For 9 crystals of space group R3 that contain oxygen, we worked out the Debye temperature and elastic constant C44. The method was MACE-MPA-0, and the program was MACE. The table shows the values.

```
crystal     elastic Debye temperature (K)  C44 (GPa)
Li2TaSbO6                          569.27     109.45
Mg2NbGeO6                          560.75      64.65
ScFe2BiO6                          425.87      51.08
GaCuSn2O6                          408.31      37.72
TiIn3O6                            406.53      50.84
LiSn2BiO6                          388.99      52.00
ScTi2BiO6                          386.48      44.47
LiTiSnSbO6                         384.30      39.73
NaTaNbAgO6                         305.02      16.58
```

There is a trend in the table. Crystals with a higher elastic constant C44 tend to have a higher Debye temperature. Compare LiSn2BiO6 with GaCuSn2O6. The elastic constant C44 is higher for LiSn2BiO6 (52.00 GPa) than for GaCuSn2O6 (37.72 GPa). But the Debye temperature of LiSn2BiO6 (388.99 K) is lower than that of GaCuSn2O6 (408.31 K).